### The band gap, electron affinity and ionisation energy of films that contain oxygen

The values in the table are the band gap, electron affinity and ionisation energy of 10 films that contain oxygen, each calculated with PBEsol in VASP. The calculations started from structures that had already been relaxed with LDA.

```json
[
  {"crystal": "Ge3Se2O4(101)", "crystal structure": "–", "film": "7 Å, Se at the surface", "band gap (eV)": 0.676, "electron affinity (eV)": 4.57, "ionisation energy (eV)": 5.241},
  {"crystal": "LiNbO3(0001)", "crystal structure": "R-3", "film": "18.5 Å", "band gap (eV)": 3.920, "electron affinity (eV)": 2.73, "ionisation energy (eV)": 6.650},
  {"crystal": "Hf3Ti2O10(100)", "crystal structure": "–", "film": "9 Å, Ti at the surface", "band gap (eV)": 1.534, "electron affinity (eV)": 4.28, "ionisation energy (eV)": 5.812},
  {"crystal": "SiO2(001)", "crystal structure": "P4_12_12", "film": "8.6 Å", "band gap (eV)": 3.665, "electron affinity (eV)": 4.28, "ionisation energy (eV)": 7.944},
  {"crystal": "ZrO2(110)", "crystal structure": "I4_1/amd", "film": "7.0 Å", "band gap (eV)": 3.334, "electron affinity (eV)": 2.50, "ionisation energy (eV)": 5.835},
  {"crystal": "ZrSi3O8(100)", "crystal structure": "Cmmm", "film": "8.9 Å", "band gap (eV)": 1.979, "electron affinity (eV)": 4.77, "ionisation energy (eV)": 6.744},
  {"crystal": "HfO2(100)", "crystal structure": "–", "film": "9 Å, Hf at the surface", "band gap (eV)": 3.270, "electron affinity (eV)": 1.76, "ionisation energy (eV)": 5.033},
  {"crystal": "GeO2(101)", "crystal structure": "–", "film": "7 Å, O at the surface", "band gap (eV)": 1.216, "electron affinity (eV)": 6.32, "ionisation energy (eV)": 7.531},
  {"crystal": "TiO2(110)", "crystal structure": "rutile", "film": "6.4 Å", "band gap (eV)": 2.422, "electron affinity (eV)": 5.08, "ionisation energy (eV)": 7.499},
  {"crystal": "NbAlO4(010)", "crystal structure": "Cmmm", "film": "9.7 Å", "band gap (eV)": 1.457, "electron affinity (eV)": 5.60, "ionisation energy (eV)": 7.057}
]
```

Among these crystals, LiNbO3(0001) had the largest band gap, at 3.920 eV, and Ge3Se2O4(101) the smallest, at 0.676 eV. Broadly, the crystals with the larger band gaps were those with the smaller electron affinities. The tendency did not hold for LiNbO3(0001) and HfO2(100). Although LiNbO3(0001) had the larger band gap, 3.920 eV against 3.270 eV, its electron affinity was larger (2.73 eV against 1.76 eV).